I ran MACE-MPA-0 calculations in MACE for 18 crystals of two elements, and the table below gives the Poisson's ratio, longitudinal speed of sound and Young's modulus that came out of them.

| crystal | Poisson's ratio | longitudinal speed of sound (km/s) | Young's modulus (GPa) |
|---|---|---|---|
| Ba3Ni (Cmmm) | 0.33 | 2.20 | 12.67 |
| LuHg (CsCl type) | 0.32 | 2.94 | 78.64 |
| AcN (wurtzite) | 0.39 | 3.04 | 35.92 |
| CdTe (rock salt) | 0.31 | 3.18 | 49.82 |
| FeAu3 (C2/m) | 0.39 | 3.27 | 84.76 |
| Fe3Pd5 (Pm) | 0.34 | 4.74 | 146.95 |
| Si7Sn5 (P3m1) | 0.32 | 4.94 | 70.33 |
| PtIr9 (P-6m2) | 0.34 | 4.99 | 361.50 |
| Si3Sn (P3m1) | 0.30 | 5.65 | 83.18 |
| SiGe (zinc blende) | 0.26 | 5.86 | 108.14 |
| CoRh (P4/nmm) | 0.29 | 6.08 | 298.09 |
| HfO2 (Pa-3) | 0.31 | 6.11 | 273.88 |
| Ga4C3 (R-3m) | 0.31 | 6.15 | 162.55 |
| WMo3 (C2/m) | 0.33 | 6.27 | 325.79 |
| Si3Ge (R-3m) | 0.26 | 6.79 | 115.99 |
| Al2Ru (I4/mmm) | 0.23 | 7.24 | 280.02 |
| Al3Fe2 (I4/mmm) | 0.23 | 7.30 | 240.93 |
| TiAl3 (Cu3Au type) | 0.26 | 7.68 | 166.99 |

- The longitudinal speed of sound and the Young's modulus broadly go together here, so that a higher longitudinal speed of sound usually comes with a higher Young's modulus.
- Si3Ge and PtIr9 go against the trend. With a longitudinal speed of sound of 6.79 km/s, Si3Ge lies above PtIr9 at 4.99 km/s, while its Young's modulus is lower, at 115.99 GPa against 361.50 GPa.
- Although the longitudinal speed of sound of Si7Sn5 (4.94 km/s) is close to that of PtIr9 (4.99 km/s), the two crystals are quite far apart in Young's modulus, with 70.33 GPa against 361.50 GPa.
- The Young's modulus ranges from 12.67 GPa for Ba3Ni up to 361.50 GPa for PtIr9.